**Crystals of four elements: minimum direct gaps**

This table gives calculated values of the minimum direct gaps for 14 crystals of four elements, obtained with PBEsol in GPAW. The mean atomic mass is obtained from the formula alone and is not an outcome of the calculations. These calculations say nothing about whether each crystal can be made. Some of the crystals exist only on paper.

| crystal | mean atomic mass (u) | minimum direct gap (eV) |
|---|---|---|
| Ge4SnTe3Se2 (Cm) | 95.00 | 0.2 |
| LaZnAgAs2 (P3m1) | 92.40 | 0.2 |
| Ag2HgGeS4 (I-4) | 77.15 | 0.3 |
| Cs4SnPbCl12 (P4/mmm) | 71.28 | 1.6 |
| HfMoPbO6 (F-43m) | 64.18 | 1.3 |
| Al4BiSbP2 (Pmm2) | 62.58 | 0.2 |
| Hf2TiSnO8 (P2) | 54.30 | 3.0 |
| Rb2ScAgCl6 (P4/mmm) | 53.65 | 2.1 |
| Sr2ScTaO6 (Amm2) | 49.71 | 1.5 |
| Cs2NaAlF6 (Fm-3m) | 42.98 | 7.0 |
| ScAlInN3 (Cm) | 38.13 | 2.1 |
| Y2ScAlO6 (R-3) | 34.57 | 4.4 |
| Ca2VBO6 (R3) | 23.79 | 2.8 |
| LiGeBO4 (I-4) | 22.05 | 4.9 |

The 3 crystals that contain silver have a mean minimum direct gap of 0.9 eV. For the others the mean is 2.6 eV. As a rule, a larger minimum direct gap goes with a lower mean atomic mass, though not in every case. Compare Cs2NaAlF6 (minimum direct gap 7.0 eV, mean atomic mass 42.98 u) with Ca2VBO6 (minimum direct gap 2.8 eV, mean atomic mass 23.79 u). The minimum direct gap is larger for Cs2NaAlF6, but the mean atomic mass is higher, contrary to the tendency. In the same way, the mean atomic mass of Hf2TiSnO8 (54.30 u) is higher than that of ScAlInN3 (38.13 u), even though Hf2TiSnO8 has the larger minimum direct gap of the two (3.0 eV and 2.1 eV respectively).